The shear modulus, Poisson's ratio, mean nearest-neighbour distance and Debye temperature of crystals of the CsCl type as calculated

The table below lists 16 crystals of the CsCl type together with their shear modulus, Poisson's ratio, mean nearest-neighbour distance and Debye temperature, all of which were calculated with PBEsol in CP2K.

| crystal | shear modulus (GPa) | Poisson's ratio | mean nearest-neighbour distance (Å) | elastic Debye temperature (K) |
|---|---|---|---|---|
| WMo | 145.0 | 0.29 | 2.72 | 415 |
| RuSi | 120.3 | 0.31 | 2.53 | 537 |
| TiRu | 118.9 | 0.29 | 2.64 | 506 |
| AlCo | 117.8 | 0.24 | 2.44 | 636 |
| FeCo | 107.8 | 0.29 | 2.43 | 527 |
| TiFe | 104.6 | 0.29 | 2.53 | 557 |
| MnRh | 96.7 | 0.30 | 2.59 | 441 |
| TiRe | 85.1 | 0.35 | 2.67 | 346 |
| RuGe | 80.8 | 0.34 | 2.62 | 387 |
| TiTc | 79.9 | 0.34 | 2.66 | 424 |
| AlPd | 54.3 | 0.35 | 2.65 | 365 |
| HfZn | 52.0 | 0.32 | 2.82 | 272 |
| ScAg | 34.3 | 0.33 | 2.93 | 285 |
| InPd | 33.2 | 0.39 | 2.83 | 230 |
| LiHg | 20.8 | 0.28 | 2.83 | 186 |
| AuSn | 8.3 | 0.45 | 3.05 | 101 |

The two ends of the table in mean nearest-neighbour distance are AuSn, with 3.05 Å, and FeCo, with 2.43 Å, the former having the largest mean nearest-neighbour distance and the latter the smallest mean nearest-neighbour distance. The table suggests that the mean nearest-neighbour distance runs against the Debye temperature, so that a higher Debye temperature generally goes along with a smaller mean nearest-neighbour distance. Compare WMo with AlPd: WMo has the higher Debye temperature, 415 K against 365 K, while its mean nearest-neighbour distance of 2.72 Å is larger than the 2.65 Å of AlPd.